This table holds the volume per atom, density and formation energy for 9 crystals that contain zinc. None of it is measured: the numbers were computed with PBEsol, using Quantum ESPRESSO 7.5. The mean atomic mass column is taken from the formula, not from any of the runs.

```
crystal     structure  volume per atom (Å³)  density (g/cm³)  mean atomic mass (u)  formation energy (eV/atom)
ZnCdHg2Te4         Cm                32.880            6.877                136.17                       -0.23
Zn5CuO6          P3m1                11.678            5.764                 40.54                       -1.28
Zn3Sb2          Pn-3m                24.203            6.033                 87.93                        0.18
MgZnO2           Ima2                11.821            4.273                 30.42                       -2.06
ZnSnO3           C2/m                12.759            6.041                 46.42                       -1.60
ZrZnSeO2       P4/mmm                17.815            4.988                 53.51                       -1.66
LiZnCu2       Heusler                11.898            6.958                 49.85                       -0.09
ZnCr2S4        spinel                17.219            4.100                 42.52                       -0.78
Na6ZnSe2S2     Cmc2_1                22.570            2.845                 38.67                       -1.02
```

Crystals with a larger volume per atom tend to have a higher mean atomic mass as well, though this is a tendency and not a strict rule. For Na6ZnSe2S2 and LiZnCu2 the rule breaks down. The volume per atom is 22.570 Å³ for Na6ZnSe2S2 and 11.898 Å³ for LiZnCu2, while the mean atomic mass is 38.67 u for Na6ZnSe2S2 and 49.85 u for LiZnCu2, so the mean atomic mass of Na6ZnSe2S2 is lower.

Of all the entries, ZnCdHg2Te4 has the largest volume per atom, at 32.880 Å³, and Zn5CuO6 has the smallest, at 11.678 Å³. The 4 crystals that contain oxygen have a mean volume per atom of 13.518 Å³. The others average 21.754 Å³.